The following table gives the calculated surface energy, density of states near the Fermi level and work function of 18 films that contain tungsten. The calculations were carried out with PBEsol in GPAW.

```
crystal         crystal structure    film  surface energy (J/m²)  DOS within 0.2 eV of the Fermi level (states/eV per atom)  work function (eV)
TiW(010)                     Cmmm   4.5 Å                   2.72                                                        1.7                4.75
TaW(100)                     Cmmm   4.8 Å                   3.74                                                        1.4                3.85
TiW4(100)                    C2/m   6.4 Å                   3.82                                                        1.2                4.44
Ni4WMo(100)                  C2/m   7.6 Å                   2.94                                                        1.1                5.27
VW3Si6Ge2(100)               C2/m   3.9 Å                   2.20                                                        1.1                4.64
TaW2Mo(010)                  Cmm2   4.5 Å                   3.18                                                        1.0                4.68
WMo3(110)                  P4/mmm   6.7 Å                   3.32                                                        1.0                4.81
TiCuRuW(110)                 P4mm   8.8 Å                   2.21                                                        0.9                4.65
TiRu2W(110)                P4/mmm   6.3 Å                   2.72                                                        0.7                4.63
WMo2(10-10)             CdI2 type  11.5 Å                   3.37                                                        0.7                4.14
NbW2(10-10)                 P-3m1  15.6 Å                   3.65                                                        0.7                4.28
WMo(001)                     Pmmm  15.6 Å                   3.34                                                        0.7                4.74
TiWSi4(110)                  F222   6.1 Å                   2.66                                                        0.6                4.35
TiWSi2Ge2(100)                 C2   8.3 Å                   1.74                                                        0.6                4.47
TiWPC(11-20)                  R3m   4.7 Å                   2.25                                                        0.6                4.41
W2SiC(11-20)                P-6m2   7.4 Å                   2.88                                                        0.5                4.51
WMoSi4(110)                  Cmme   7.8 Å                   2.79                                                        0.4                4.86
WSi2(110)                  I4/mmm  20.4 Å                   2.54                                                        0.3                4.36
```

The values of the work function extend from 3.85 eV, obtained for TaW(100), up to 5.27 eV, obtained for Ni4WMo(100). The values of the density of states near the Fermi level are scattered without apparent order when they are set against the work function. For WMo3(110) and WMoSi4(110) the work function is practically the same, 4.81 eV against 4.86 eV. The density of states near the Fermi level, however, is 1.0 states/eV per atom in the one case and 0.4 states/eV per atom in the other.